Computed change in volume per atom and distance to the site's neighbours of selected point defects in crystals that contain titanium

For 17 point defects in crystals that contain titanium, the change in volume per atom and distance to the site's neighbours were calculated with SevenNet-0 using SevenNet, and the results are given below.

| crystal | crystal structure | defect | change in volume (%) | mean distance to neighbours (Å) |
|---|---|---|---|---|
| TiTa2Co9 | P3m1 | 11.1% Ru | 2.19 | 2.4019 |
| TiNi4GeO8 | F-43m | 12.5% N | -1.06 | 1.8878 |
| Ti | P6/mmm | 2.78% Hf | 0.97 | 2.9773 |
| Ti7Nb3Si6 | P-62m | 7.14% Ta | 0.61 | 2.6543 |
| TiRuO4 | Cmmm | 25% N | 4.88 | 2.0569 |
| HfTi4N5 | C2/m | S-doped, cell of 30 atoms | 2.88 | 2.3319 |
| TiO2 | I4_1/amd | 25% Sb | 7.16 | 2.0728 |
| Ti5CN4 | R-3m | 8.33% O | -0.19 | 2.1280 |
| LiLaTi2O6 | Pmm2 | Nb-doped, cell of 40 atoms | 0.32 | 2.0151 |
| TiSiC2 | P3m1 | N-doped, cell of 36 atoms | -0.46 | 1.9852 |
| TiCo2 | cubic Laves | Mn-doped, cell of 24 atoms | 0.28 | 2.3268 |
| TiFe2Sn | Heusler | 12.5% Co | 0.17 | 2.6204 |
| TiNbSi2 | Immm | 10% As, +0.5% biaxial strain in the (001) plane | -1.20 | 2.9127 |
| TiSiO4 | C2 | 12.5% N | 2.95 | 1.7743 |
| Sr3Ti2O7 | I4/mmm | Ta-doped, cell of 24 atoms | 2.18 | 1.9975 |
| TiNbCo4 | F-43m | Cr-doped, cell of 24 atoms | -1.50 | 2.7728 |
| SrTi2PbO6 | P4mm | 25% Ta | 0.40 | 1.9905 |

For these crystals, knowing the distance to the site's neighbours says little about the change in volume per atom. For the 3 crystals that contain niobium, the mean change in volume per atom comes to -0.70 %. The remaining crystals have a mean of 1.62 %. The largest change in volume per atom belongs to TiO2 with 25% Sb, at 7.16 %, while Cr-doped TiNbCo4 has the smallest, at -1.50 %.